Surface energy and mean nearest-neighbour distance of films with (010) faces

We collect here the surface energy and mean nearest-neighbour distance of 19 films with (010) faces. PET-OMat-S calculations in UPET provide every value.

<table>
<tr><th>crystal</th><th>crystal structure</th><th>film</th><th>surface energy (J/m²)</th><th>mean nearest-neighbour distance (Å)</th></tr>
<tr><td>KNa2Cl3(010)</td><td>Immm</td><td>14.8 Å</td><td>0.107</td><td>2.88</td></tr>
<tr><td>Sb4Te5Se(010)</td><td>Cm</td><td>8.5 Å</td><td>0.182</td><td>2.77</td></tr>
<tr><td>SiGeSn2(010)</td><td>Fmm2</td><td>10.5 Å</td><td>0.333</td><td>2.65</td></tr>
<tr><td>GaIn5As6(010)</td><td>Cm</td><td>19.5 Å</td><td>0.450</td><td>2.60</td></tr>
<tr><td>IrWO5(010)</td><td>Amm2</td><td>7.8 Å</td><td>0.596</td><td>1.89</td></tr>
<tr><td>NiSb2(010)</td><td>Pnnm</td><td>6.3 Å</td><td>0.740</td><td>2.53</td></tr>
<tr><td>AlGa3PN3(010)</td><td>Cm</td><td>6.7 Å</td><td>0.773</td><td>1.94</td></tr>
<tr><td>GaInN2(010)</td><td>Cm</td><td>5.0 Å</td><td>1.396</td><td>1.96</td></tr>
<tr><td>WSiGe(010)</td><td>Pmmn</td><td>16.0 Å</td><td>1.638</td><td>2.61</td></tr>
<tr><td>TiAl(010)</td><td>C2/m</td><td>10.2 Å</td><td>1.845</td><td>2.69</td></tr>
<tr><td>Fe3Pd(010)</td><td>Cmmm</td><td>6.3 Å</td><td>1.854</td><td>2.50</td></tr>
<tr><td>TiNbAl4(010)</td><td>Amm2</td><td>7.8 Å</td><td>1.884</td><td>2.72</td></tr>
<tr><td>Al2CoNi(010)</td><td>Pmc2_1</td><td>14.8 Å</td><td>1.903</td><td>2.37</td></tr>
<tr><td>TaMo3N4(010)</td><td>C2/m</td><td>5.7 Å</td><td>2.036</td><td>2.06</td></tr>
<tr><td>ZrTiSi2(010)</td><td>Pmc2_1</td><td>5.1 Å</td><td>2.127</td><td>2.52</td></tr>
<tr><td>TaNbAsP(010)</td><td>Imm2</td><td>10.2 Å</td><td>2.396</td><td>2.54</td></tr>
<tr><td>NbW2(010)</td><td>Cmmm</td><td>9.1 Å</td><td>2.840</td><td>2.72</td></tr>
<tr><td>NbW3(010)</td><td>Cmmm</td><td>4.5 Å</td><td>2.846</td><td>2.62</td></tr>
<tr><td>Hf2TiMoC4(010)</td><td>C2/m</td><td>7.9 Å</td><td>2.947</td><td>2.11</td></tr>
</table>

We find no clear connection between the surface energy and the mean nearest-neighbour distance among these crystals. IrWO5(010) has the smallest mean nearest-neighbour distance of the set and KNa2Cl3(010) the largest, with 1.89 Å and 2.88 Å.